Computed values of maximum shift of a host atom and gap between filled and empty levels for point defects in crystals that contain hafnium

This table presents the maximum shift of a host atom and gap between filled and empty levels of 9 point defects in crystals that contain hafnium. The values were computed with PBE using the unnamed code.

```
crystal        crystal structure                                             defect  max. shift of a host atom (Å)  gap between filled and empty levels (eV)
ZrHfSi2O8                     Pm                   O interstitial, cell of 25 atoms                            1.3                                       3.9
BaSrHf2O6                   Cmmm                       Hf vacancy, cell of 29 atoms                            0.5                                       0.0
HfPdSi                      Pnma                  Si interstitial, cell of 25 atoms                            0.4                                       0.0
ZrHf2Si4SnO16               Immm          O vacancy (site 2 of 5), cell of 23 atoms                            0.3                                       0.9
Ba3HfTi2O9                  Pmm2  Hf-on-Ba antisite (site 2 of 2), cell of 30 atoms                            0.2                                       0.0
ZrHf3O8                     Amm2         Hf vacancy (site 2 of 2), cell of 23 atoms                            0.2                                       0.1
HfSnO4                      Cmmm                       Hf vacancy, cell of 23 atoms                            0.2                                       0.0
Hf2SiSnO8                  I-4m2  Sn-on-Hf antisite (4-fold site), cell of 48 atoms                            0.1                                       2.7
Zr4HfO10                    I4/m                Hf-on-Zr antisite, cell of 45 atoms                            0.0                                       3.4
```

The values of the gap between filled and empty levels and the maximum shift of a host atom vary independently of each other in this table, as far as can be seen.